### Calculated change in volume per atom and distance to the site's neighbours for point defects in crystals that contain cadmium

This memo covers 7 point defects in crystals that contain cadmium. For each one the table gives change in volume per atom and distance to the site's neighbours, as calculated with PET-OMAD-S in UPET.

| crystal | crystal structure | defect | change in volume (%) | mean distance to neighbours (Å) |
|---|---|---|---|---|
| Cd2Rh | P4/mmm | 12.5% Pd, −0.8% biaxial strain in the (001) plane | 0.002 | 2.7782 |
| Be2Cd3S5 | R3m | Se-doped, cell of 30 atoms | 0.966 | 2.5693 |
| CdPbTe2 | R-3m | Al-doped, cell of 28 atoms | −2.119 | 2.8999 |
| CdSn2As2 | R-3m | 14.3% Mg | −0.160 | 2.8537 |
| Cd8Au5 | I-43m | Ga-doped, cell of 26 atoms | 0.535 | 3.0518 |
| MgCd2Te2S | Imm2 | 25% Al, +2% biaxial strain in the (100) plane | −1.204 | 2.4991 |
| Cd3SeS2 | I4/mmm | 10% As | 0.852 | 2.7632 |

For change in volume per atom, the range runs from −2.119 % for Al-doped CdPbTe2 up to 0.966 % for Se-doped Be2Cd3S5. There is no obvious pattern connecting distance to the site's neighbours with change in volume per atom in the table.